**Point defects in crystals that contain oxygen: substitution energy, distance to the site's neighbours and change in volume per atom**

I ran PBE+D3(BJ) calculations in the unnamed code for 12 point defects in crystals that contain oxygen, and the table collects the resulting substitution energy, distance to the site's neighbours and change in volume per atom.

| crystal | crystal structure | defect | substitution energy (eV) | mean distance to neighbours (Å) | change in volume (%) |
|---|---|---|---|---|---|
| AsPO4 | Pnma | V-doped, cell of 48 atoms | −0.221 | 1.720 | 1.342 |
| NbWO4 | P-6m2 | Al-doped, cell of 24 atoms | 0.833 | 1.965 | −1.464 |
| WMoS2O2 | P-6m2 | Al-doped, −1% biaxial strain in the (0001) plane, cell of 24 atoms | 0.924 | 2.037 | −1.412 |
| CdSn2O3 | C2/m | N-doped, cell of 36 atoms | 3.579 | 2.174 | 1.263 |
| ZnSn3O4 | Pmm2 | F-doped, cell of 32 atoms | −0.197 | 2.204 | −3.253 |
| Te6Br2O11 | Cmcm | Bi-doped, cell of 38 atoms | 0.318 | 2.211 | 1.162 |
| MgSnO2 | Pm | In-doped, cell of 24 atoms | 3.541 | 2.337 | 2.346 |
| MgZnH4O4 | C2/m | Sb-doped, cell of 40 atoms | 6.869 | 2.367 | 7.432 |
| SnO | P4/nmm | P-doped, cell of 32 atoms | 4.830 | 2.508 | 2.349 |
| VWO4 | P-6m2 | As-doped, cell of 24 atoms | 4.440 | 2.562 | 5.850 |
| Bi2SO5 | Aem2 | Sn-doped, cell of 32 atoms | 0.689 | 2.564 | 0.185 |
| Sn2PbO3 | P2_1/m | Au-doped, cell of 24 atoms | 2.899 | 2.580 | −1.104 |

Of all the entries, Sb-doped MgZnH4O4 comes out with the highest substitution energy (6.869 eV) and V-doped AsPO4 with the lowest (−0.221 eV). The substitution energy and the change in volume per atom broadly move together here. A higher substitution energy usually means a larger change in volume per atom, though not in every case. Al-doped WMoS2O2 and V-doped AsPO4 are a case where the trend breaks. Although Al-doped WMoS2O2 has the higher substitution energy, at 0.924 eV versus −0.221 eV, its change in volume per atom is smaller, at −1.412 % versus 1.342 %.